Electron affinity, ionisation energy and minimum direct gap of films with (100) faces from calculation

Calculations with SCAN in VASP supplied the electron affinity, ionisation energy and minimum direct gap shown here for 15 films with (100) faces. Relaxation of the structures had been done with PBEsol ahead of these runs.

```
crystal          crystal structure             film  electron affinity (eV)  ionisation energy (eV)  minimum direct gap (eV)
Ga3Sb2As(100)                I-4m2           10.6 Å                    4.13                     4.6                      0.5
Si5Ge(100)                    Imm2  7.8 Å, H-capped                    3.47                     4.9                      1.4
Sc2GeTe4(100)                I-4m2            8.7 Å                    4.14                     4.7                      0.6
LiBeAs(100)                 P4/nmm            7.5 Å                    2.66                     4.3                      1.9
Al2Ga2InP5(100)               Imm2            5.9 Å                    5.06                     5.4                      0.9
Ga3AsP2(100)                 I-4m2            3.9 Å                    3.55                     5.5                      1.9
RbLiSe(100)                 P4/nmm            6.8 Å                    1.80                     4.2                      2.5
SiO2(100)                 P4_12_12           10.0 Å                    5.11                     7.8                      2.7
LiBiTeSe(100)               Pmn2_1            6.7 Å                    4.37                     5.1                      0.9
AlIn4As3P2(100)                 C2            9.4 Å                    3.50                     4.6                      1.3
ZrGeO4(100)                   Cmmm           13.1 Å                    6.59                     8.2                      1.6
Bi2SO2(100)                 I4/mmm            3.8 Å                    3.38                     5.2                      1.9
NbNO(100)                   I4_1md            3.9 Å                    4.89                     7.1                      2.3
LiAlBr4(100)                  Cmmm           16.8 Å                    5.19                     6.4                      1.2
Al3Sb2P(100)                Cmc2_1           12.5 Å                    3.93                     5.4                      1.5
```

Sorting by ionisation energy shows a tendency: the higher the ionisation energy, the larger the electron affinity, with some departures. Consider Bi2SO2(100) and Ga3Sb2As(100). Although the ionisation energy of Bi2SO2(100) is higher (5.2 eV against 4.6 eV), its electron affinity is smaller: 3.38 eV against 4.13 eV.

Also against the trend: Ga3AsP2(100) has a higher ionisation energy than LiBiTeSe(100) (5.5 eV vs. 5.1 eV) but a smaller electron affinity (3.55 eV vs. 4.37 eV). Crystals that contain oxygen, 4 in all, reach a mean ionisation energy of 7.1 eV. The remaining ones come to 5.0 eV.